Calculations with HSE06 in the unnamed plane-wave code gave the volume per atom and density of 18 crystals that contain gallium, which are collected in this table.

| crystal | structure | volume per atom (Å³) | density (g/cm³) |
|---|---|---|---|
| ZrGa2 | Cmcm | 18.35 | 6.96 |
| ZnGaCuS3 | Cm | 19.33 | 4.22 |
| Ga3As2N | I-4m2 | 18.41 | 5.61 |
| Y3GaO | Pm-3m | 20.56 | 5.69 |
| ZnGa3N4 | P-43m | 11.54 | 5.95 |
| ZnGa2O4 | spinel | 10.34 | 6.17 |
| GaCu7 | Fm-3m | 12.29 | 8.69 |
| Ga4GeSb2Te | I-42m | 27.88 | 5.38 |
| Ga2Ru | P4/mmm | 16.67 | 7.98 |
| RbGaSbH | P3m1 | 26.67 | 4.33 |
| AlGaTe5 | I-4 | 32.65 | 5.34 |
| GaSb | rock salt | 23.62 | 6.73 |
| ZnGaAgSe3 | Cm | 24.49 | 5.42 |
| Ti2GaMo | P4/mmm | 15.72 | 6.90 |
| GaCu2BSe4 | I-4 | 19.52 | 5.57 |
| Ga7InSb8 | F-43m | 29.69 | 5.51 |
| GaB2SbAs2 | P3m1 | 18.02 | 5.57 |
| AlGa2Ag3S6 | P31m | 18.79 | 5.03 |

Of the crystals in the table, GaCu7 had the highest density, at 8.69 g/cm³, and ZnGaCuS3 the lowest, at 4.22 g/cm³. Crystals with a larger volume per atom mostly had a lower density. Ga7InSb8 and ZnGaCuS3 went against this. With a volume per atom of 29.69 Å³, Ga7InSb8 exceeded ZnGaCuS3, at 19.33 Å³, yet the density of Ga7InSb8 was 5.51 g/cm³ and thus higher than the 4.22 g/cm³ of ZnGaCuS3. Although Ga7InSb8 had the larger volume per atom, it was the denser of the two, because its atoms were heavier on average (99 u against 49 u for ZnGaCuS3). The values for GaSb and GaB2SbAs2 did not follow the tendency either. The volume per atom was 23.62 Å³ for GaSb and 18.02 Å³ for GaB2SbAs2, so it was larger for GaSb, and yet the density of GaSb, at 6.73 g/cm³, was higher than the 5.57 g/cm³ of GaB2SbAs2. Compared with GaB2SbAs2, GaSb had a larger volume per atom but heavier atoms on average (96 u against 60 u), and this made it the denser of the two.